### Data set: density and Debye temperature of crystals of two elements

We calculate the density and Debye temperature of 7 crystals of two elements with RPBE, running the unnamed code, and collect the results in this table. The mean atomic mass column needs only the formula of each crystal, not a calculation.

| crystal | structure | density (g/cm³) | elastic Debye temperature (K) | mean atomic mass (u) |
|---|---|---|---|---|
| BAs | zinc blende | 5.019 | 666 | 42.9 |
| ZrO2 | Pca2_1 | 5.733 | 548 | 41.1 |
| SiGe | zinc blende | 3.726 | 448 | 50.4 |
| ZrO2 | I4_1/amd | 4.594 | 405 | 41.1 |
| AlAs | zinc blende | 3.520 | 383 | 51.0 |
| GaAs | zinc blende | 4.914 | 319 | 72.3 |
| InAs | zinc blende | 5.149 | 230 | 94.9 |

At 666 K, the Debye temperature of BAs is the highest in the table. InAs sits at the other end with 230 K. The mean atomic mass and the Debye temperature tend to move in opposite directions: a higher mean atomic mass usually comes with a lower Debye temperature. Compare BAs with ZrO2 (I4_1/amd): BAs has a higher mean atomic mass (42.9 u against 41.1 u), and still its Debye temperature is higher (666 K against 405 K). The Debye temperature falls steadily as one element moves down its group: BAs 666 K, AlAs 383 K, GaAs 319 K, InAs 230 K.